### Computed mean nearest-neighbour distance and effective hole mass of crystals that contain silver

This entry records mean nearest-neighbour distance and effective hole mass of 7 crystals that contain silver. The values were calculated with r2SCAN+D3(BJ), using GPAW 26.7.0.

| crystal | structure | mean nearest-neighbour distance (Å) | hole mass (mₑ) |
|---|---|---|---|
| NaAgBr2 | P4/mmm | 2.9007 | 0.62 |
| AgBr | rock salt | 2.8728 | 0.56 |
| NaAgCl2 | P4/mmm | 2.7580 | 0.69 |
| BaAg2S2 | P-3m1 | 2.7525 | 0.42 |
| AgCl | rock salt | 2.7515 | 0.69 |
| AgBiSCl2 | Cmcm | 2.6444 | 0.87 |
| ScAgP2S6 | P-31c | 2.1619 | 2.21 |

- At the top of the range in effective hole mass stood ScAgP2S6 with 2.21 mₑ, and at the bottom BaAg2S2 with 0.42 mₑ.
- A tendency showed between effective hole mass and mean nearest-neighbour distance: as one rose, the other mostly fell.
- Against this tendency, NaAgBr2 had a larger effective hole mass than BaAg2S2 (0.62 mₑ and 0.42 mₑ) but a larger mean nearest-neighbour distance (2.9007 Å and 2.7525 Å).
- Of the crystals listed, 3 contain sulfur. Their mean effective hole mass was 1.17 mₑ, that of the others 0.64 mₑ.